Listed in the table are the band gap and surface energy of 8 films with (11-20) faces that contain arsenic, computed with PBEsol using the ABINIT 10.8.3 code.

```
crystal,crystal structure,film,band gap (eV),surface energy (J/m²)
Ga5As2P3(11-20),R3m,3.9 Å,1.65,0.626
Ce2AsP(11-20),R-3m,4.1 Å,0.00,1.343
Al2GaAs2P(11-20),P3m1,7.9 Å,1.05,0.806
AlB2Sb2As(11-20),P3m1,5.7 Å,0.00,1.023
AlGaAsP(11-20),P3m1,9.8 Å,1.32,0.738
Ga3As2P(11-20),P3m1,5.9 Å,0.20,0.779
Al2AsP(11-20),R3m,3.9 Å,2.01,0.727
Ga5As3P2(11-20),R3m,5.9 Å,0.21,0.789
```

Ce2AsP(11-20) stands out with the highest surface energy in the table (1.343 J/m²), while the lowest surface energy belongs to Ga5As2P3(11-20) (0.626 J/m²). A higher surface energy and a smaller band gap tend to go together in these crystals, even if not every crystal fits the pattern. Not every pair follows this pattern. Compare Al2GaAs2P(11-20) and Ga3As2P(11-20): Al2GaAs2P(11-20) has the higher surface energy, 0.806 J/m² to 0.779 J/m², and still its band gap, 1.05 eV, is larger than the 0.20 eV of Ga3As2P(11-20). The 5 crystals that contain gallium have a mean surface energy of 0.748 J/m², while the rest average 1.031 J/m².